# Computed mean nearest-neighbour distance and density for crystals of space group Pn-3m

For this sheet I ran PET-MAD-S 1.6 calculations in UPET 0.3.1 on 9 crystals of space group Pn-3m. The table gives the resulting mean nearest-neighbour distance and density. I obtained the mean atomic mass from the formula of each crystal, not from the calculations.

| crystal | mean nearest-neighbour distance (Å) | mean atomic mass (u) | density (g/cm³) |
|---|---|---|---|
| Na2O | 2.154 | 21 | 1.7 |
| Cd2HF3 | 2.315 | 47 | 6.2 |
| Zn3As2 | 2.534 | 69 | 5.7 |
| Hg2S | 2.559 | 144 | 7.0 |
| Hg3P2 | 2.719 | 133 | 8.9 |
| Zn3Sb2 | 2.722 | 88 | 5.9 |
| Hg3As2 | 2.805 | 150 | 9.2 |
| Hg3Sb2 | 2.964 | 169 | 8.7 |
| Hg3Bi2 | 3.033 | 204 | 9.9 |

Crystals with a higher density mostly have a higher mean atomic mass as well. One counterexample is Cd2HF3 compared with Zn3As2. Its density is higher (6.2 g/cm³ versus 5.7 g/cm³), while its mean atomic mass is lower (47 u versus 69 u).

Zn3As2 is less dense than Cd2HF3 although its atoms are heavier, because they take up more room: 20.046 Å³ per atom against 12.726 Å³. Of the crystals in the table, 5 contain mercury. Their mean density is 8.7 g/cm³, against 4.9 g/cm³ for the remaining ones. I find the highest density for Hg3Bi2 (9.9 g/cm³) and the lowest for Na2O (1.7 g/cm³).